# Elemental crystals: volume per atom and density

The table lists the volume per atom and density of 11 elemental crystals. All values were calculated with PBEsol in VASP 6.6.1.

```
crystal  structure  volume per atom (Å³)  density (g/cm³)
Co            Cmce                 10.96             8.93
Os             hcp                 13.91            22.71
Pt             P-1                 15.21            21.30
Zn         diamond                 22.73             4.78
Lu             fcc                 27.24            10.67
Y             Fmmm                 31.81             4.64
Na           Pm-3n                 36.44             1.05
Sr          I4/mmm                 50.93             2.86
Ba         diamond                 53.52             4.26
K             R-3m                 70.66             0.92
Rb           Pm-3n                 87.10             1.63
```

- The density is highest for Os and lowest for K. The two values are 22.71 g/cm³ and 0.92 g/cm³.
- A higher density usually goes with a smaller volume per atom in this table.
- The trend fails for Pt against Co. Density: 21.30 g/cm³ and 8.93 g/cm³. Volume per atom: 15.21 Å³ and 10.96 Å³. The volume per atom of Pt is larger despite the higher density.
- The mean atomic mass is 195.1 u for Pt and 58.9 u for Co. The heavier atoms outweigh the larger volume per atom. That is why Pt is the denser crystal.
- Likewise, Ba does not follow the tendency when set against Na. Its density is 4.26 g/cm³, while Na has 1.05 g/cm³. So Ba has the higher density. Its volume per atom of 53.52 Å³ is still larger than the 36.44 Å³ of Na.
- Ba is denser than Na, although its volume per atom is larger. The reason is mass. The mean atomic mass of Ba is 137.3 u. For Na it is 23.0 u. Density is mass over volume per atom.